Calculated minimum direct gaps for 6 crystals that contain beryllium are tabulated here. Method: HSEsol, program: VASP 6.6.1. Relaxation was done separately, with r2SCAN, ahead of these calculations. The mean atomic mass is not a calculated result. It follows from the formula.

| crystal | minimum direct gap (eV) | mean atomic mass (u) |
|---|---|---|
| MgBe2P2 (P-3m1) | 3.473 | 21 |
| BeO (P4_2/mnm) | 9.000 | 13 |
| CaBe2P2 (P-3m1) | 2.127 | 24 |
| ZnBeTeS (R3m) | 1.706 | 59 |
| Zn2BeSeS2 (P3m1) | 3.017 | 47 |
| NaBeAs (P6_3/mmc) | 2.128 | 36 |

- The mean atomic mass tends to fall as the minimum direct gap rises, with some exceptions.
- Zn2BeSeS2 and CaBe2P2 run against this: Zn2BeSeS2 has the larger minimum direct gap (3.017 eV against 2.127 eV), yet its mean atomic mass is higher, 47 u against 24 u.
- The minimum direct gap ranges from 1.706 eV for ZnBeTeS to 9.000 eV for BeO.